This table holds calculated band gaps for 10 crystals of space group P4_2/mnm. The method was LDA, and the program was GPAW 26.7.0. The input structures had been relaxed with PBEsol first. The mean atomic mass is not a calculated result. It follows from the formula.

```
crystal  mean atomic mass (u)  band gap (eV)
GeO2                       35           1.47
SiO2                       20           5.37
LuNi4P2                    67           0.00
BeO                        13           7.20
TaO2                       71           0.00
Li2TiF6                    20           4.61
HfO2                       70           3.80
LuPt4P2                   145           0.00
TiO2                       27           1.82
Ga3Co                      67           0.00
```

In most cases, where the band gap is larger, the mean atomic mass is lower. Compare HfO2 and GeO2. HfO2 has the larger band gap, 3.80 eV against 1.47 eV. Its mean atomic mass, 70 u, is still higher than the 35 u of GeO2.

LDA usually gives band gaps that are smaller than measured values.